The table holds calculated density of states near the Fermi level, maximum shift of a host atom and defect formation energy. It covers 19 point defects in crystals that contain ruthenium. The calculations used PBEsol in the unnamed plane-wave code.

```
crystal    crystal structure                                                      defect  DOS within 0.4 eV of the Fermi level (states/eV per atom)  max. shift of a host atom (Å)  defect formation energy (eV)
CoRu2Sn              Heusler                         Co-on-Sn antisite, cell of 32 atoms                                                      1.433                          0.371                         1.219
NiRu                    R-3m                                Ni vacancy, cell of 31 atoms                                                      1.394                          0.022                         2.040
Ru                       fcc                           Ru interstitial, cell of 37 atoms                                                      0.969                          1.077                         6.351
Nb7Ru                 I4/mmm                  Nb vacancy (site 3 of 3), cell of 31 atoms                                                      0.943                          0.164                         3.520
RuW                  WC type                          W-on-Ru antisite, cell of 36 atoms                                                      0.913                          0.040                         0.840
Ru6WMo                 P-6m2            W-on-Ru antisite (site 1 of 2), cell of 24 atoms                                                      0.909                          0.100                         0.421
Ru7Mo                   Cmm2                                Mo vacancy, cell of 31 atoms                                                      0.886                          0.053                         3.204
YAlRu3Si               P-6m2                          Al-on-Y antisite, cell of 36 atoms                                                      0.879                          0.222                         3.124
Al3CoRhRu               Amm2  Al vacancy (next to 2 Co, 4 Rh and 2 Ru), cell of 23 atoms                                                      0.590                          0.045                         4.220
ZnPdRuPb                P4mm                         Pd-on-Zn antisite, cell of 32 atoms                                                      0.539                          0.165                         0.675
ZrRu               CsCl type                         Zr-on-Ru antisite, cell of 32 atoms                                                      0.496                          0.052                         0.976
Ti5Ru4W               P4/mmm                                 W vacancy, cell of 39 atoms                                                      0.493                          0.044                         1.912
LiIn2Ru              Heusler                                Li vacancy, cell of 31 atoms                                                      0.469                          0.107                         0.758
TiTaRu2               P4/mmm                                Ta vacancy, cell of 31 atoms                                                      0.461                          0.108                         1.302
Ni3RuSi8               Pm-3m                                Si vacancy, cell of 23 atoms                                                      0.342                          0.046                         2.027
RuSi               CsCl type                                Si vacancy, cell of 31 atoms                                                      0.277                          0.083                         0.164
Al2NiRu              Heusler                         Ru-on-Ni antisite, cell of 32 atoms                                                      0.274                          0.041                        −0.506
RuB2                    Pmmn                          B-on-Ru antisite, cell of 24 atoms                                                      0.239                          0.129                         4.759
LaRu4P12                Im-3                           Ru interstitial, cell of 35 atoms                                                      0.181                          0.432                         1.514
```

In this table the defect formation energy and the maximum shift of a host atom show no clear relation. The Ru interstitial in Ru has the largest maximum shift of a host atom in the table, 1.077 Å. The Ni vacancy in NiRu has the smallest maximum shift of a host atom, 0.022 Å.

We treat neutral defects only. The reference for exchanged atoms is the pure elements.